We start from 13 lead-doped crystals. For each of them the table gives the distance to the site's neighbours, change in volume per atom, density of states near the Fermi level and substitution energy, calculated at the PBEsol level with the unnamed plane-wave code.

```
crystal    crystal structure                      defect  mean distance to neighbours (Å)  change in volume (%)  DOS within 0.4 eV of the Fermi level (states/eV per atom)  substitution energy (eV)
HfTi2CN2                Imm2  Pb-doped, cell of 30 atoms                            2.340                 3.998                                                       0.34                       8.2
Zr2HfTiN4               P2/m  Pb-doped, cell of 32 atoms                            2.413                 2.884                                                       0.35                       7.7
Zn3Al2Pt3                 Pm  Pb-doped, cell of 32 atoms                            2.917                 3.434                                                       0.30                       2.9
Mo3Sn                  Pm-3n  Pb-doped, cell of 32 atoms                            2.858                 0.436                                                       0.58                       1.5
MnAl12                  Im-3  Pb-doped, cell of 26 atoms                            2.907                 3.177                                                       0.33                       1.4
La2Sb                 I4/mmm  Pb-doped, cell of 30 atoms                            3.371                 0.631                                                       1.18                       1.3
InPt7                  Fm-3m  Pb-doped, cell of 32 atoms                            2.836                 0.752                                                       1.02                       1.3
Nb2AlC              P6_3/mmc  Pb-doped, cell of 32 atoms                            3.014                 1.468                                                       0.37                       1.1
Rh                       fcc  Pb-doped, cell of 27 atoms                            2.740                 2.210                                                       1.43                       1.0
Ti5Sn3              P6_3/mcm  Pb-doped, cell of 32 atoms                            2.930                 0.426                                                       0.93                       0.9
Al3In                 I4/mmm  Pb-doped, cell of 32 atoms                            3.115                 3.029                                                       0.44                       0.7
Th3In5                  Cmcm  Pb-doped, cell of 32 atoms                            3.269                 0.318                                                       0.56                       0.2
Sc6In2O                Fm-3m  Pb-doped, cell of 36 atoms                            3.157                 0.241                                                       1.03                       0.1
```

- Crystals with a larger distance to the site's neighbours mostly have a lower substitution energy, although this is a tendency rather than a strict rule.
- Pb-doped Zn3Al2Pt3 and Pb-doped Rh go against this. The distance to the site's neighbours is larger for Pb-doped Zn3Al2Pt3 (2.917 Å) than for Pb-doped Rh (2.740 Å), whereas the substitution energy of Pb-doped Zn3Al2Pt3, 2.9 eV, is higher than that of Pb-doped Rh, 1.0 eV.
- If we take only the 3 crystals that contain titanium, we find a mean substitution energy of 5.6 eV, compared with 1.1 eV for all others.
- No crystal in the table exceeds Pb-doped HfTi2CN2 in substitution energy (8.2 eV), and none falls below Pb-doped Sc6In2O (0.1 eV).

These are neutral defects. The energies assume that atoms are exchanged with the pure elements.